## The elastic constant C11 and Poisson's ratio of selected crystals that contain magnesium, as calculated

This data set lists the elastic constant C11 and Poisson's ratio of 8 crystals that contain magnesium, all calculated with PBEsol in GPAW.

| crystal | structure | C11 (GPa) | Poisson's ratio |
|---|---|---|---|
| Mg4GeSn | P4/mmm | 87.7 | 0.2219 |
| MgZn2Se3 | P3m1 | 94.6 | 0.3308 |
| KMg4As2P | P4/mmm | 86.1 | 0.3161 |
| Mg2BrCl3 | P-6m2 | 39.2 | 0.3826 |
| Mg3Ag2Te4 | P-43m | 51.1 | 0.3814 |
| MgSe | wurtzite | 69.1 | 0.3630 |
| Mg2HgTe2S | P3m1 | 65.0 | 0.3567 |
| Mg3Al | Cu3Au type | 73.6 | 0.2749 |

Across the table, crystals with a higher elastic constant C11 tend to have a lower Poisson's ratio, although the trend is not strict. Set against Mg3Al, MgZn2Se3 breaks the pattern: with 94.6 GPa its elastic constant C11 is higher than the 73.6 GPa of Mg3Al, but with 0.3308 its Poisson's ratio is higher than the 0.2749 of Mg3Al. Of all entries, Mg2BrCl3 has the highest Poisson's ratio, at 0.3826, while Mg4GeSn has the lowest Poisson's ratio, at 0.2219.